Using VASP 6.6.1 and r2SCAN, we obtained the formation energy, density and lattice parameter a of 6 crystals of space group R32 that contain phosphorus, listed in the table that follows. The mean atomic mass needs no calculation beyond the formula of each crystal.

| crystal | formation energy (eV/atom) | mean atomic mass (u) | density (g/cm³) | a (Å) |
|---|---|---|---|---|
| Mo3P2C | -0.35 | 60.30 | 7.6 | 5.4492 |
| Mo3AsP2 | -0.54 | 70.79 | 7.8 | 5.6753 |
| Mo3PC2 | -0.17 | 57.14 | 8.0 | 5.2753 |
| Mo3As2P | -0.40 | 78.11 | 8.3 | 5.7416 |
| W3P2N | -0.10 | 104.58 | 13.2 | 5.4403 |
| W3PN2 | 0.00 | 101.75 | 14.2 | 5.2483 |

The lattice parameter a ranges from 5.2483 Å for W3PN2 to 5.7416 Å for Mo3As2P. Crystals with a larger lattice parameter a tend to have a lower formation energy, though not necessarily without exceptions. Compare Mo3As2P and Mo3AsP2. Mo3As2P has the larger lattice parameter a, 5.7416 Å against 5.6753 Å, yet the formation energy of Mo3As2P, at -0.40 eV/atom, is higher than the -0.54 eV/atom of Mo3AsP2. For Mo3P2C and W3P2N the lattice parameter a is nearly the same, 5.4492 Å and 5.4403 Å, whereas the formation energy differs clearly: -0.35 eV/atom for Mo3P2C and -0.10 eV/atom for W3P2N.